This entry gives the calculated density, mean nearest-neighbour distance and density of states near the Fermi level for 13 crystals of four elements, obtained with PBE in CP2K.

```
crystal      structure  density (g/cm³)  mean nearest-neighbour distance (Å)  DOS within 0.2 eV of the Fermi level (states/eV per atom)
In3Ag3SnSb          Pm              7.5                                2.891                                                      0.377
GaSb2AsP2         Imm2              4.5                                2.586                                                      0.304
CoNiRuGe6         P3m1              7.4                                2.480                                                      0.492
CoNiPd2Ge4          Pm              8.5                                2.420                                                      0.347
Ni3Ir3Si2Ge        P-6             12.7                                2.352                                                      0.578
HfGeSnC            R3m              7.8                                2.274                                                      0.472
ZrHf2NbN4         Cmmm             10.8                                2.253                                                      0.370
NbMo2CN2          P3m1              8.4                                2.192                                                      0.328
TiTa2VC4          P2/m             10.2                                2.169                                                      0.408
Sc2Cu3Ru3C2       Pmmm              7.6                                2.165                                                      0.411
TaNbMoC2           R3m             10.4                                2.164                                                      0.527
MgScHC          P4/mmm              2.9                                2.154                                                      0.139
Lu2CoRhC2         Pmmm              9.9                                2.055                                                      0.569
```

No crystal here exceeds In3Ag3SnSb in mean nearest-neighbour distance (2.891 Å), and none falls below Lu2CoRhC2 (2.055 Å). Knowing the mean nearest-neighbour distance of a crystal here says little about its density. TaNbMoC2 and MgScHC have nearly the same mean nearest-neighbour distance (2.164 Å and 2.154 Å) but clearly different densities (10.4 g/cm³ and 2.9 g/cm³).

The volumes that PBE gives usually exceed the measured ones slightly, so the densities fall slightly short.